## Films with (001) faces that contain oxygen: computed band gap, electron affinity and ionisation energy

For 8 films with (001) faces that contain oxygen, the band gap, electron affinity and ionisation energy were calculated with HSE06 using VASP. The values are given below. The crystal structures had been relaxed beforehand with PBEsol, a different method from the one used here.

| crystal | crystal structure | film | band gap (eV) | electron affinity (eV) | ionisation energy (eV) |
|---|---|---|---|---|---|
| MnWO4(001) | P2/c | 7.5 Å | 2.6 | 4.06 | 6.63 |
| Ti3SeO5(001) | – | 14 Å, Se at the surface | 2.6 | 4.61 | 7.25 |
| SrCa2O3(001) | – | 14 Å, Sr at the surface | 2.8 | 1.08 | 3.90 |
| MgZnO2(001) | – | 11 Å, Zn at the surface | 3.0 | 2.52 | 5.50 |
| KSbO2(001) | C2/c | 4.6 Å | 3.3 | 1.92 | 5.26 |
| CaTiO3(001) | Pnma | 10.7 Å | 4.3 | 2.86 | 7.17 |
| SiO2(001) | P4_32_12 | 5.3 Å | 5.0 | 4.16 | 9.15 |
| HfO2(001) | rutile | 9.6 Å | 5.4 | 1.75 | 7.17 |

The smallest electron affinity is obtained for SrCa2O3(001) (1.08 eV) and the largest electron affinity for Ti3SeO5(001) (4.61 eV). Electron affinity and ionisation energy follow each other loosely: the crystals with a larger electron affinity are mostly those with a higher ionisation energy. A counterexample is given by MgZnO2(001) and HfO2(001). Although MgZnO2(001) has the larger electron affinity (2.52 eV against 1.75 eV), a lower ionisation energy is obtained for it (5.50 eV against 7.17 eV).